The following table gives the electron affinity, band gap and ionisation energy for 9 sheets that contain selenium. These values come from SCAN calculations carried out in VASP 6.6.1. Prior to these calculations, the structures were relaxed with PBE+D3(BJ).

```
crystal	form	electron affinity (eV)	band gap (eV)	ionisation energy (eV)
Bi2Te2Se	single layer	4.4	1.0	5.50
InSe	single layer	4.3	1.9	6.25
BiSbTeSe2	single layer	4.7	1.0	5.77
MoSe2	single layer	3.8	1.7	5.50
As2Se3	4 layers	4.5	0.8	5.30
Sb2Se3	2 layers	4.3	0.9	5.12
BiSbTe2Se	2 layers	4.5	0.5	4.98
WTeSe	4 layers	3.5	0.7	4.20
Sb4Te3Se3	2 layers	4.6	0.3	4.98
```

The band gap is largest for InSe (1.9 eV) and smallest for Sb4Te3Se3 (0.3 eV). The band gap mostly increases together with the ionisation energy. BiSbTeSe2 departs from this trend. Its ionisation energy is higher than that of MoSe2 (5.77 eV against 5.50 eV), yet its band gap is smaller (1.0 eV against 1.7 eV).